## Films that contain cadmium: ionisation energy, electron affinity and minimum direct gap

The table lists the ionisation energy, electron affinity and minimum direct gap of 9 films that contain cadmium. All values were calculated with WC in GPAW 26.7.0. Before these calculations, all structures were relaxed with r2SCAN.

| crystal | crystal structure | film | ionisation energy (eV) | electron affinity (eV) | minimum direct gap (eV) |
|---|---|---|---|---|---|
| CdPb2S3(100) | Immm | 8.0 Å | 4.66 | 3.4 | 1.737 |
| CdSe(10-10) | wurtzite | 3.8 Å | 5.64 | 3.9 | 1.714 |
| ZnCdSe2(11-20) | R3m | 6.2 Å | 5.69 | 4.0 | 1.688 |
| Cd2TeSe(100) | P4/nmm | 4.2 Å | 4.77 | 4.0 | 0.745 |
| ZnCdTeSe(11-20) | R3m | 8.6 Å | 5.49 | 4.1 | 1.441 |
| Cd2PCl(11-20) | R3m | 10.8 Å | 4.93 | 4.1 | 0.837 |
| Cd3TeSeS(100) | Imm2 | 6.5 Å | 5.37 | 4.2 | 1.206 |
| ZnCd2SeS2(100) | I-4m2 | 8.1 Å | 5.74 | 4.3 | 1.471 |
| CdSiTeC(11-20) | R3m | 7.8 Å | 5.10 | 4.4 | 0.724 |

No crystal in the table exceeds the minimum direct gap of CdPb2S3(100), which is 1.737 eV. None falls below that of CdSiTeC(11-20), which is 0.724 eV. Crystals with a larger electron affinity mostly have a smaller minimum direct gap. ZnCd2SeS2(100) does not fit this pattern when set beside Cd2TeSe(100). Its electron affinity is larger, 4.3 eV against 4.0 eV. Its minimum direct gap is larger, 1.471 eV against 0.745 eV. Taken together, the 4 crystals that contain tellurium average 1.029 eV in minimum direct gap. The remaining crystals average 1.489 eV.